**Volume per atom, band gap and density of crystals that contain oxygen**

This table gives calculated values of volume per atom, band gap and density for 12 crystals that contain oxygen. The calculations were done with PBE+D3(BJ) in SIESTA. Bear in mind that the mean atomic mass needs no calculation of this kind, since it comes straight from the formula.

```
crystal    structure  volume per atom (Å³)  band gap (eV)  density (g/cm³)  mean atomic mass (u)
CdCO3           R-3c                 11.77          2.786            4.865                 34.48
SiP2O7        P6_3/m                 11.60          5.719            2.891                 20.20
Mg2ZnO3        P-3m1                  9.57          3.147            4.685                 27.00
CaGeO3          R-3c                 14.56          2.753            3.666                 32.14
Ag2O           Pn-3m                 18.16          0.000            7.061                 77.25
CaCO3           R-3c                 12.35          4.969            2.691                 20.02
CaSnO3           R-3                 13.69          2.810            5.017                 41.36
MgCd3O4        Pm-3m                 12.62          0.000            7.001                 53.19
CaSiO3          R-3c                 13.71          3.622            2.813                 23.23
Li2SO4        P2_1/c                 11.69          6.008            2.231                 15.71
Ba4Sb2O       I4/mmm                 35.43          0.889            5.415                115.55
Ba2LaSbO6       C2/m                 16.50          3.315            6.354                 63.13
```

Broadly speaking, where the band gap is larger, the mean atomic mass is lower. Compared with CaGeO3, Ba2LaSbO6 has the larger band gap (3.315 eV against 2.753 eV), yet its mean atomic mass of 63.13 u is higher than the 32.14 u of CaGeO3. Look at CaCO3 4.969 eV, CaSiO3 3.622 eV, CaGeO3 2.753 eV. Here one element is replaced by the next one down its group each time, and the band gap goes down with every step.